Logged here are 10 point defects in crystals that contain nitrogen with their outward shift of the neighbours and defect formation energy, computed at the PBE level using GPAW.

| crystal | crystal structure | defect | mean outward shift of neighbours (Å) | defect formation energy (eV) |
|---|---|---|---|---|
| YAl2InN4 | P-42m | Al-on-Y antisite, cell of 32 atoms | −0.249 | −0.1 |
| HfN | rock salt | N vacancy, cell of 31 atoms | −0.013 | −0.4 |
| RbWN2F | P4/mmm | Rb vacancy, cell of 29 atoms | −0.011 | 1.9 |
| Zr3CN2 | I4/mmm | N-on-C antisite, cell of 30 atoms | 0.007 | −1.5 |
| Si5GeN8 | Pm | Ge-on-Si antisite (site 2 of 5), cell of 28 atoms | 0.083 | 2.3 |
| Si2GeN4 | I-42d | Ge-on-Si antisite, cell of 28 atoms | 0.096 | 2.4 |
| Si3Ge3N8 | R3 | Si vacancy, cell of 27 atoms | 0.160 | 9.5 |
| Ge2SiN4 | R3m | Si vacancy (4-fold site), cell of 27 atoms | 0.206 | 9.3 |
| Ge5SnN8 | F-43m | Ge-on-N antisite (next to 3 Ge and 1 Sn), cell of 28 atoms | 0.250 | 6.4 |
| ScAlN2 | P-4m2 | Al vacancy, cell of 31 atoms | 0.444 | 8.4 |

The largest outward shift of the neighbours in the table belongs to the Al vacancy in ScAlN2 (0.444 Å), and the smallest to the Al-on-Y antisite in YAl2InN4 (−0.249 Å). On the whole, crystals with a larger outward shift of the neighbours also have a higher defect formation energy. The tendency is not without exceptions. Compare the N-on-C antisite in Zr3CN2 and the Al-on-Y antisite in YAl2InN4. Although the N-on-C antisite in Zr3CN2 has the larger outward shift of the neighbours (0.007 Å, with −0.249 Å for the Al-on-Y antisite in YAl2InN4), its defect formation energy is lower, at −1.5 eV against −0.1 eV.

Defect energies are given for neutral defects, with atoms exchanged with the pure elements.